## Crystals that contain gallium: density, mean nearest-neighbour distance and shear modulus

Here are 9 crystals that contain gallium. The columns show density, mean nearest-neighbour distance and shear modulus. These are calculated values. The method is MACE-MPA-0, and the program is MACE 0.3.16.

```
crystal             density (g/cm³)  mean nearest-neighbour distance (Å)  shear modulus (GPa)
GaPd2Sb (Pmn2_1)               9.20                                2.606                 30.8
Ga2InAsP2 (P3m1)               4.55                                2.448                 34.0
Al2Ga2Cu7 (P-6m2)              7.07                                2.441                 41.1
Ga5SbP4 (I-4)                  4.41                                2.414                 42.3
AlGaBP3 (C222_1)               3.18                                2.142                 44.3
AlGa7Sb2N6 (Pm)                5.59                                2.020                 35.9
YGa2InO6 (P-3m1)               5.89                                2.012                 69.2
Sc3Al2GaN6 (Cm)                3.77                                1.967                 54.5
ScAlGa4In2O12 (P1)             5.39                                1.933                 47.1
```

- The mean nearest-neighbour distance tends to go against the shear modulus. Crystals whose shear modulus is higher mostly have a mean nearest-neighbour distance that is smaller.
- Not every pair fits. Ga5SbP4 has the higher shear modulus, 42.3 GPa compared with 35.9 GPa for AlGa7Sb2N6. Its mean nearest-neighbour distance, 2.414 Å, is larger than the 2.020 Å of AlGa7Sb2N6.
- Consider the crystals that contain antimony. There are 3 of them. On average their shear modulus is 36.3 GPa, against 48.4 GPa for the others.